The minimum optical phonon frequency and maximum zone-centre phonon frequency without LO shift of crystals of two elements

The following table gathers the minimum optical phonon frequency and maximum zone-centre phonon frequency without LO shift of 11 crystals of two elements. All values come from calculations with GFN1-xTB, carried out in tblite.

```
crystal  structure  min. optical phonon at Γ (cm⁻¹)  max. phonon at Γ, no LO shift (cm⁻¹)
RhRu11        Amm2                               96                                214.78
Si3Ge          R3m                               79                                442.72
Nb5S4         I4/m                               65                                219.63
SiGe          Pmna                               65                                437.97
Ge7Sn         Pmm2                               46                                237.84
Si5Sn3       P-4m2                               23                                434.17
SiSn          C2/c                               19                                517.17
SiSn3       P6_3mc                               19                                346.61
NiC6        P6/mmm                              -93                               1434.22
V2N         rutile                             -139                                486.44
BAs          P-6m2                             -224                                866.74
```

- We can see a general tendency here: where the maximum zone-centre phonon frequency without LO shift is higher, the minimum optical phonon frequency is mostly lower.
- The tendency does not hold for Si3Ge and Ge7Sn. With a higher maximum zone-centre phonon frequency without LO shift (442.72 cm⁻¹ against 237.84 cm⁻¹), Si3Ge still has a higher minimum optical phonon frequency (79 cm⁻¹ against 46 cm⁻¹).
- In the table, NiC6 has the highest maximum zone-centre phonon frequency without LO shift and RhRu11 the lowest, with values of 1434.22 cm⁻¹ and 214.78 cm⁻¹ respectively.

When we look at the phonon frequencies listed in the table, any negative value stands for an imaginary frequency, which means the crystal is not stable in the structure given here.